### Calculated substitution energy, maximum gap near the Fermi level, distance to the site's neighbours and change in volume per atom of tantalum-doped crystals

Below are 6 tantalum-doped crystals with their substitution energy, maximum gap near the Fermi level, distance to the site's neighbours and change in volume per atom. All values are calculated, with PBE in the unnamed code.

| crystal | crystal structure | defect | substitution energy (eV) | max. gap near the Fermi level (eV) | mean distance to neighbours (Å) | change in volume (%) |
|---|---|---|---|---|---|---|
| Ti4Co4SbAs3 | P-43m | Ta-doped, cell of 24 atoms | 1.564 | 1.186 | 2.473 | 0.7 |
| WMoO6 | P4mm | Ta-doped, cell of 32 atoms | -1.394 | 0.614 | 1.940 | 0.6 |
| Ca2NbBiO6 | Amm2 | Ta-doped, cell of 40 atoms | -0.405 | 3.207 | 1.862 | 0.1 |
| Si3PbC4 | P3m1 | Ta-doped, cell of 32 atoms | -3.756 | 0.780 | 2.067 | -1.6 |
| ZrTi2Pb3O9 | Cmm2 | Ta-doped, cell of 30 atoms | 1.256 | 2.518 | 1.862 | -1.9 |
| HfPtSe2S2 | Imm2 | Ta-doped, cell of 24 atoms | 1.525 | 0.246 | 2.556 | -2.1 |

No crystal here has a maximum gap near the Fermi level above that of Ta-doped Ca2NbBiO6 (3.207 eV) or below that of Ta-doped HfPtSe2S2 (0.246 eV). Where the maximum gap near the Fermi level is larger, the distance to the site's neighbours tends to be smaller. The tendency does not hold for Ta-doped Ti4Co4SbAs3 and Ta-doped WMoO6. The maximum gap near the Fermi level of Ta-doped Ti4Co4SbAs3 is larger (1.186 eV against 0.614 eV), but its distance to the site's neighbours (2.473 Å) is larger than that of Ta-doped WMoO6 (1.940 Å). A mean maximum gap near the Fermi level of 2.113 eV is found for the 3 crystals that contain oxygen, against 0.737 eV for the remaining ones. The defects are neutral, and their energies are for atoms exchanged with the pure elements.